The table below lists the outward shift of the neighbours, defect formation energy and maximum shift of a host atom of 13 point defects in crystals that contain tantalum, calculated with rev-vdW-DF2 in VASP.

| crystal | crystal structure | defect | mean outward shift of neighbours (Å) | defect formation energy (eV) | max. shift of a host atom (Å) |
|---|---|---|---|---|---|
| TaWS4 | P-6m2 | S vacancy (next to 3 W), cell of 23 atoms | 0.0 | 3.73 | 0.038 |
| ZrTaSnSe6 | P3m1 | Sn-on-Zr antisite, cell of 36 atoms | 0.0 | 3.69 | 0.060 |
| TaWTe2Se2 | P3m1 | Se vacancy (next to 3 W), cell of 23 atoms | -0.1 | 3.64 | 0.114 |
| TaMoSe2S2 | P-6m2 | S vacancy, cell of 23 atoms | 0.2 | 3.10 | 0.402 |
| Ta2PdSe6 | C2/m | Pd-on-Ta antisite, cell of 27 atoms | 0.1 | 3.07 | 0.196 |
| HfTaSe4 | P-3m1 | Ta vacancy, cell of 23 atoms | 0.0 | 3.05 | 0.103 |
| TaW2MoSe8 | Pmm2 | Se vacancy (site 3 of 4), cell of 23 atoms | -0.1 | 2.63 | 0.169 |
| TaMoTe4 | P-6m2 | Te vacancy (next to 3 Ta), cell of 23 atoms | -0.2 | 2.38 | 0.274 |
| TaWTe4 | P-6m2 | Ta vacancy, cell of 23 atoms | 0.0 | 1.93 | 0.119 |
| Ta2PdS6 | C2/m | Pd-on-S antisite (site 3 of 3), cell of 27 atoms | 0.0 | 1.85 | 0.148 |
| TaMoTe2Se2 | P-6m2 | Mo-on-Ta antisite, cell of 24 atoms | -0.1 | -0.16 | 0.135 |
| TaMoS4 | P-6m2 | Ta-on-Mo antisite, cell of 24 atoms | 0.0 | -0.54 | 0.027 |
| TaNbW2Se8 | Pmm2 | Nb-on-W antisite (site 2 of 2), cell of 24 atoms | 0.0 | -0.99 | 0.030 |

We find no systematic dependence of the defect formation energy on the maximum shift of a host atom among these crystals. The maximum shift of a host atom ranges from 0.027 Å for the Ta-on-Mo antisite in TaMoS4 to 0.402 Å for the S vacancy in TaMoSe2S2. Defect energies are reported for neutral defects, with the pure elements as the reservoirs for the exchanged atoms.